What follows is a table of 15 crystals of four elements together with their band gaps. The values are not measured but calculated, using HSE06 as implemented in the unnamed plane-wave code. The geometries on which these values rest were obtained earlier by relaxation with PBE. Unlike the other columns, the mean atomic mass requires no calculation of this kind, since it is fixed by the formula alone.

| crystal | structure | band gap (eV) | mean atomic mass (u) |
|---|---|---|---|
| AlGaIn2S6 | R3 | 1.7 | 51.9 |
| ZnHgTeSe | P3m1 | 0.2 | 118.1 |
| BaSrTi2O6 | P4mm | 3.3 | 41.7 |
| TiNb4CN4 | R3m | 0.0 | 48.8 |
| Ba2TiTaO6 | P4/mmm | 0.0 | 59.9 |
| SrCaHf2O6 | P4/mmm | 5.3 | 58.1 |
| ErAgSO | I-4m2 | 0.0 | 80.8 |
| Ba2SnPbO6 | Fm-3m | 0.4 | 69.7 |
| Sc4ZrTi2O12 | R-3 | 4.6 | 29.4 |
| Ca4NbPS8 | C2/m | 0.0 | 38.6 |
| ZrCrMoN3 | P3m1 | 0.0 | 46.9 |
| SrVZnO4 | I4mm | 0.0 | 38.3 |
| YAl2GaN4 | I4/mmm | 2.7 | 33.6 |
| VAlNi2O6 | R3 | 1.8 | 29.1 |
| Ba2HfTiO6 | Pmm2 | 3.9 | 59.7 |

The band gap and the mean atomic mass of these crystals do not appear to be related in any clear way.